## Calculated values for crystals that contain niobium, Poisson's ratio, transverse speed of sound and Young's modulus

For 11 crystals that contain niobium we calculated the Poisson's ratio, transverse speed of sound and Young's modulus with PET-OMat-S, using UPET. The results are collected in the table below.

```
crystal,structure,Poisson's ratio,transverse speed of sound (km/s),Young's modulus (GPa)
NbMo,Cmm2,0.37,2.477,155.96
Hf2Nb2RuN5,R3m,0.31,3.221,292.10
Ti2NbVCr2N6,P3m1,0.29,4.416,316.41
Ta2NbAl9,Fmmm,0.21,3.880,220.30
KNbH3,cubic perovskite,0.21,3.377,92.85
Nb3W4Mo,Cmm2,0.34,2.485,225.87
Nb3Co6NiW3,Cm,0.30,2.978,274.63
Ta3Nb,Fm-3m,0.43,1.360,76.35
HfTiNb2Si4,Pm,0.24,3.896,260.37
Ta2NbC3,C2/m,0.26,3.799,445.04
NbCo2Ru,P4/mmm,0.28,3.396,293.30
```

The table shows an inverse tendency between Poisson's ratio and transverse speed of sound. A higher Poisson's ratio mostly comes with a lower transverse speed of sound. A counterexample: Ti2NbVCr2N6 (Poisson's ratio 0.29, transverse speed of sound 4.416 km/s) and KNbH3 (Poisson's ratio 0.21, transverse speed of sound 3.377 km/s). The Poisson's ratio of Ti2NbVCr2N6 is higher, yet its transverse speed of sound is higher. Of the crystals listed, Ti2NbVCr2N6 has the highest transverse speed of sound (4.416 km/s) and Ta3Nb has the lowest transverse speed of sound (1.360 km/s).